# Crystals of space group R32 that contain oxygen: density and maximum zone-centre phonon frequency without LO shift

Listed below are 13 crystals of space group R32 that contain oxygen. For each, the density and maximum zone-centre phonon frequency without LO shift were obtained by calculation with MACE-MPA-0 in MACE.

| crystal | density (g/cm³) | max. phonon at Γ, no LO shift (cm⁻¹) |
|---|---|---|
| NaLiTa2O6 | 6.97 | 919.47 |
| BaTiAl2O6 | 4.95 | 769.28 |
| HfAl2PbO6 | 8.19 | 750.39 |
| BaHfAl2O6 | 6.88 | 738.72 |
| BaZrAl2O6 | 5.59 | 729.91 |
| MgAl2SnO6 | 4.92 | 705.25 |
| BaSc2SnO6 | 5.22 | 703.22 |
| CaSc2NbO6 | 4.20 | 697.99 |
| CaSc2ZrO6 | 4.20 | 690.44 |
| BaY2HfO6 | 6.24 | 651.96 |
| LaSc2BiO6 | 6.53 | 647.15 |
| BaAl2PbO6 | 7.03 | 642.17 |
| CrCoO3 | 5.43 | 557.23 |

Descending the group in the series BaTiAl2O6 4.95 g/cm³, BaZrAl2O6 5.59 g/cm³, BaHfAl2O6 6.88 g/cm³, the density grows from each member to the next. A relation between the density and the maximum zone-centre phonon frequency without LO shift is not apparent from these data. A mean density of 7.10 g/cm³ is found for the 3 crystals that contain hafnium, and one of 5.50 g/cm³ for the rest.

Calculations of this kind do not establish whether all of these crystals can be made. Some of them exist only on paper.